A table of maximum gap near the Fermi level and maximum atomic spin moment for point defects in crystals that contain yttrium

For each of 19 point defects in crystals that contain yttrium, we calculated the maximum gap near the Fermi level and maximum atomic spin moment with PBEsol, using VASP, and the results are collected in the table below.

```json
[
  {"crystal": "CaY2Te2Se2", "crystal structure": "P2/m", "defect": "Bi-doped, cell of 28 atoms", "max. gap near the Fermi level (eV)": 0.2, "max. spin moment of an atom (μB)": 0.289},
  {"crystal": "YAsO4", "crystal structure": "I4_1/amd", "defect": "As interstitial, cell of 37 atoms", "max. gap near the Fermi level (eV)": 0.9, "max. spin moment of an atom (μB)": 0.247},
  {"crystal": "Y2MgS4", "crystal structure": "spinel", "defect": "Ti-doped, cell of 28 atoms", "max. gap near the Fermi level (eV)": 1.2, "max. spin moment of an atom (μB)": 0.698},
  {"crystal": "YSc3Al2N6", "crystal structure": "Cm", "defect": "16.7% C", "max. gap near the Fermi level (eV)": 1.6, "max. spin moment of an atom (μB)": 0.287},
  {"crystal": "YNbO4", "crystal structure": "P2/c", "defect": "6.25% N", "max. gap near the Fermi level (eV)": 2.2, "max. spin moment of an atom (μB)": 0.411},
  {"crystal": "YInO3", "crystal structure": "R32", "defect": "In vacancy, cell of 29 atoms", "max. gap near the Fermi level (eV)": 2.3, "max. spin moment of an atom (μB)": 0.455},
  {"crystal": "LuYTa2O8", "crystal structure": "C2", "defect": "Ta interstitial, cell of 25 atoms", "max. gap near the Fermi level (eV)": 2.4, "max. spin moment of an atom (μB)": 0.315},
  {"crystal": "YVO4", "crystal structure": "I4_1/amd", "defect": "H interstitial, cell of 37 atoms", "max. gap near the Fermi level (eV)": 2.9, "max. spin moment of an atom (μB)": 0.622},
  {"crystal": "YAlGaInO6", "crystal structure": "R3", "defect": "Mg-doped, cell of 40 atoms", "max. gap near the Fermi level (eV)": 3.1, "max. spin moment of an atom (μB)": 0.059},
  {"crystal": "YTaO4", "crystal structure": "P2_1", "defect": "6.25% F", "max. gap near the Fermi level (eV)": 3.2, "max. spin moment of an atom (μB)": 0.212},
  {"crystal": "YPO4", "crystal structure": "I4_1/amd", "defect": "P vacancy, cell of 35 atoms", "max. gap near the Fermi level (eV)": 3.3, "max. spin moment of an atom (μB)": 1.104},
  {"crystal": "LuYCl6", "crystal structure": "–", "defect": "S-doped, sheet, cell of 32 atoms", "max. gap near the Fermi level (eV)": 3.4, "max. spin moment of an atom (μB)": 0.500},
  {"crystal": "Y2O3", "crystal structure": "C2/m", "defect": "Gd-doped, cell of 45 atoms", "max. gap near the Fermi level (eV)": 3.8, "max. spin moment of an atom (μB)": 6.774},
  {"crystal": "LaLuY2O6", "crystal structure": "Pm", "defect": "Sr-doped, cell of 30 atoms", "max. gap near the Fermi level (eV)": 3.9, "max. spin moment of an atom (μB)": 0.338},
  {"crystal": "YScTa2O8", "crystal structure": "P2", "defect": "Y-on-Ta antisite (site 2 of 2), cell of 24 atoms", "max. gap near the Fermi level (eV)": 3.9, "max. spin moment of an atom (μB)": 0.313},
  {"crystal": "LaYAl2O6", "crystal structure": "R32", "defect": "Cd-doped, cell of 40 atoms", "max. gap near the Fermi level (eV)": 4.4, "max. spin moment of an atom (μB)": 0.109},
  {"crystal": "YAlO3", "crystal structure": "Imma", "defect": "Y vacancy, cell of 39 atoms", "max. gap near the Fermi level (eV)": 4.5, "max. spin moment of an atom (μB)": 0.427},
  {"crystal": "LuYF6", "crystal structure": "Fm-3m", "defect": "Y interstitial, cell of 33 atoms", "max. gap near the Fermi level (eV)": 5.1, "max. spin moment of an atom (μB)": 0.336},
  {"crystal": "YScF6", "crystal structure": "Fm-3m", "defect": "Zr-doped, cell of 32 atoms", "max. gap near the Fermi level (eV)": 6.3, "max. spin moment of an atom (μB)": 0.495}
]
```

There is no obvious tendency connecting maximum gap near the Fermi level and maximum atomic spin moment in this table, so one cannot be used to guess the other.